## On the maximum atomic spin moment, maximum gap near the Fermi level and distance to the site's neighbours of point defects in crystals that contain selenium

Below are maximum atomic spin moment, maximum gap near the Fermi level and distance to the site's neighbours of 6 point defects in crystals that contain selenium, all computed with PBEsol using VASP.

```
crystal     crystal structure                            defect  max. spin moment of an atom (μB)  max. gap near the Fermi level (eV)  mean distance to neighbours (Å)
Pt3Se5S                     –  P-doped, sheet, cell of 36 atoms                               0.2                               0.639                             2.33
ZrSeS2                      –  V-doped, sheet, cell of 32 atoms                               1.0                               0.315                             2.56
Mo2SeS3                     –                     25% In, sheet                               0.2                               0.607                             2.61
CdSe              zinc blende                          12.5% Mn                               4.2                               0.246                             2.52
CaY2Te2Se2               P2/m        Bi-doped, cell of 28 atoms                               0.3                               0.238                             3.07
NaInSe2                  R-3m                          14.3% Ti                               0.6                               0.830                             2.62
```

Sorting by the maximum gap near the Fermi level gives no clear trend in the distance to the site's neighbours. With 3.07 Å, Bi-doped CaY2Te2Se2 tops the table in distance to the site's neighbours. At the bottom is P-doped Pt3Se5S, with 2.33 Å.